## Computed mean nearest-neighbour distance, density and formation energy of crystals that contain mercury

For 11 crystals that contain mercury, mean nearest-neighbour distance, density and formation energy were calculated with r2SCAN in GPAW and are given in the table.

```json
[
  {"crystal": "Zn3HgS4 (P3m1)", "mean nearest-neighbour distance (Å)": 2.3501, "density (g/cm³)": 5.200, "formation energy (eV/atom)": -0.79},
  {"crystal": "CaHg (CsCl type)", "mean nearest-neighbour distance (Å)": 3.2621, "density (g/cm³)": 7.478, "formation energy (eV/atom)": -0.59},
  {"crystal": "GaCuHg2S4 (Ama2)", "mean nearest-neighbour distance (Å)": 2.3658, "density (g/cm³)": 6.194, "formation energy (eV/atom)": -0.47},
  {"crystal": "ZnHg2SeS2 (P3m1)", "mean nearest-neighbour distance (Å)": 2.4855, "density (g/cm³)": 6.754, "formation energy (eV/atom)": -0.44},
  {"crystal": "AlHgSbS (R3m)", "mean nearest-neighbour distance (Å)": 2.4663, "density (g/cm³)": 5.689, "formation energy (eV/atom)": -0.40},
  {"crystal": "HgCdTe2 (Cm)", "mean nearest-neighbour distance (Å)": 2.8346, "density (g/cm³)": 6.685, "formation energy (eV/atom)": -0.39},
  {"crystal": "Cu4Hg2GeSnSe8 (Amm2)", "mean nearest-neighbour distance (Å)": 2.4629, "density (g/cm³)": 6.371, "formation energy (eV/atom)": -0.32},
  {"crystal": "ZnHg2Te3 (P3m1)", "mean nearest-neighbour distance (Å)": 2.7409, "density (g/cm³)": 7.123, "formation energy (eV/atom)": -0.32},
  {"crystal": "CuAgHgGeSe4 (Ama2)", "mean nearest-neighbour distance (Å)": 2.4488, "density (g/cm³)": 6.258, "formation energy (eV/atom)": -0.20},
  {"crystal": "Hg2GeSnP4 (I-4)", "mean nearest-neighbour distance (Å)": 2.4251, "density (g/cm³)": 6.187, "formation energy (eV/atom)": -0.02},
  {"crystal": "Hg3Sb2 (Pn-3m)", "mean nearest-neighbour distance (Å)": 2.9588, "density (g/cm³)": 8.799, "formation energy (eV/atom)": 0.23}
]
```

The density ranged from 5.200 g/cm³ for Zn3HgS4 to 8.799 g/cm³ for Hg3Sb2. In most pairs of crystals, the one with the larger mean nearest-neighbour distance also had the higher density. Against this tendency, AlHgSbS had a larger mean nearest-neighbour distance than GaCuHg2S4 (2.4663 Å and 2.3658 Å) but a lower density (5.689 g/cm³ and 6.194 g/cm³).

The calculations did not settle whether all of these crystals can be made, and some have never been made.